# Crystals that contain calcium: band gap and mean nearest-neighbour distance

This report covers 12 crystals that contain calcium. Their band gap and mean nearest-neighbour distance were obtained from HSE06 calculations carried out with VASP. The mean atomic mass is included for reference and is simply worked out from the formula of each crystal.

```
crystal             mean atomic mass (u)  band gap (eV)  mean nearest-neighbour distance (Å)
CaPb3 (Cu3Au type)                165.42           0.00                               3.4760
Ba2Ca2BiAsS (I4mm)                 95.83           1.03                               2.9894
CaSiAs2 (I-42d)                    54.50           1.59                               2.4922
CaWS4 (I4_1/a)                     58.69           1.72                               2.3146
Ca2TeS (R-3m)                      59.95           2.19                               2.9737
CaCu2GeSe2S2 (C2)                  57.73           2.20                               2.3466
SrCa2Te3 (C2/m)                    91.76           2.38                               3.2111
Ca5TeSe4 (I4/m)                    64.39           2.84                               2.9466
CaS (P6_3/mmc)                     36.07           3.88                               2.7765
BaCaSnO4 (Cmc2_1)                  51.44           4.25                               2.1609
CaCd3F8 (Pm-3m)                    44.11           5.65                               2.3568
CaPbF4 (P4/mmm)                    53.88           5.83                               2.4377
```

Among these crystals, BaCaSnO4 has the smallest mean nearest-neighbour distance, 2.1609 Å, while CaPb3 has the largest mean nearest-neighbour distance, 3.4760 Å. A higher mean atomic mass is usually found in the crystals with a larger mean nearest-neighbour distance, although not in every case. Compare CaS with CaWS4. Although CaS has a larger mean nearest-neighbour distance (2.7765 Å versus 2.3146 Å), its mean atomic mass is lower (36.07 u versus 58.69 u).